### Films that contain phosphorus, with calculated band gap and electron affinity

The following values of band gap and electron affinity were obtained by calculation for 14 films that contain phosphorus. All calculations used HSE06@PBE as implemented in GPAW. The structures used were those relaxed previously with PBEsol, a separate method.

```
crystal             crystal structure                     film  band gap (eV)  electron affinity (eV)
B4PN3(010)                         Cm                    6.8 Å            3.2                   3.036
GaAlP2(11-20)                    P3m1                    3.8 Å            2.9                   3.506
Al3In2AsP4(100)                  Imm2                    4.0 Å            2.7                   3.435
ZnP2(001)                    P4_32_12                   18.4 Å            2.1                   3.336
Al2Ga2AsP2Cl3(100)                  –  10 Å, As at the surface            2.0                   3.731
AlGa2P2N(100)                    Imm2                    3.6 Å            2.0                   3.751
Sr2InPO6(110)                   Fm-3m                   10.9 Å            1.8                   4.693
Ga3As2P(100)                   Pmn2_1                    7.9 Å            1.7                   3.742
AlGaAsP(010)                   Pmc2_1                   20.4 Å            1.7                   3.869
AlGaInP3(110)                  C222_1                    5.3 Å            1.7                   3.287
GaInAsP(010)                       Pm                   10.2 Å            1.6                   3.873
Al6SbAs3P2(10-10)                P31m                    6.0 Å            1.5                   4.237
GaIn4AsP4(010)                     Cm                    6.2 Å            1.1                   4.469
Al2Ga3AsP4(010)                    Cm                    5.8 Å            1.1                   4.812
```

- A larger electron affinity mostly goes together with a smaller band gap in this table.
- Al2Ga2AsP2Cl3(100) and AlGaInP3(110) do not follow the tendency. The electron affinity is 3.731 eV for Al2Ga2AsP2Cl3(100) and 3.287 eV for AlGaInP3(110), so larger for Al2Ga2AsP2Cl3(100), while the band gap of Al2Ga2AsP2Cl3(100) (2.0 eV) is larger than that of AlGaInP3(110) (1.7 eV).
- For the 8 entries that contain arsenic, the mean band gap comes to 1.7 eV. The rest of the table averages 2.3 eV.